For 10 sheets that contain tin, the ionisation energy and band gap were calculated with LDA using Quantum ESPRESSO 7.5 and are given below. The crystal structures had previously been relaxed with rev-vdW-DF2.

```
crystal,form,ionisation energy (eV),band gap (eV)
Sn2TeSe,single layer,4.321,0.343
SnO,5 layers,4.493,0.371
GeSnTe2,single layer,4.747,0.709
SnPbO2,4 layers,5.003,0.859
GeSnSe2,2 layers,5.014,0.745
GeSnS2,2 layers,5.025,0.811
SnBiSbTe4,single layer,5.241,0.650
PtSnSe4,single layer,5.651,0.719
GeSnO2,single layer,5.857,1.702
CdSnCl4,2 layers,7.007,2.769
```

A general tendency is observed for the band gap and the ionisation energy to rise together. One departure is seen for SnPbO2, whose band gap of 0.859 eV is larger than the 0.650 eV of SnBiSbTe4, while its ionisation energy of 5.003 eV is lower than the 5.241 eV of SnBiSbTe4. GeSnS2 and PtSnSe4 constitute a further case that runs counter to the tendency. The band gap is larger for GeSnS2, at 0.811 eV versus 0.719 eV, whereas the ionisation energy is lower for GeSnS2 (5.025 eV) than for PtSnSe4 (5.651 eV). Values of band gap extend from 0.343 eV, calculated for Sn2TeSe, up to 2.769 eV, calculated for CdSnCl4.